I calculated the mean nearest-neighbour distances of 6 crystals of space group C222_1 with PET-MAD-S 1.6+D3(BJ), using UPET 0.3.1, and collect the results in the table below. I obtained the mean atomic mass from the chemical formula alone, not from the calculations.

| crystal | mean atomic mass (u) | mean nearest-neighbour distance (Å) |
|---|---|---|
| TiO2 | 26.6 | 1.80 |
| SiO2 | 20.0 | 1.61 |
| GeO2 | 34.9 | 1.73 |
| BaSrSi4 | 56.2 | 2.69 |
| Ti3Pt3SiGe2 | 100.2 | 2.53 |
| SnO2 | 50.2 | 1.93 |

I observe a general tendency for the mean atomic mass to be higher in crystals whose mean nearest-neighbour distance is larger, with some exceptions. An exception is TiO2: its mean nearest-neighbour distance of 1.80 Å is larger than that of GeO2 (1.73 Å), but its mean atomic mass is lower, 26.6 u compared with 34.9 u.

Along SiO2 1.61 Å, GeO2 1.73 Å, SnO2 1.93 Å, where one element descends its group, each step brings a rise in the mean nearest-neighbour distance. At 2.69 Å, the mean nearest-neighbour distance of BaSrSi4 is the largest in the table. The smallest mean nearest-neighbour distance, 1.61 Å, belongs to SiO2.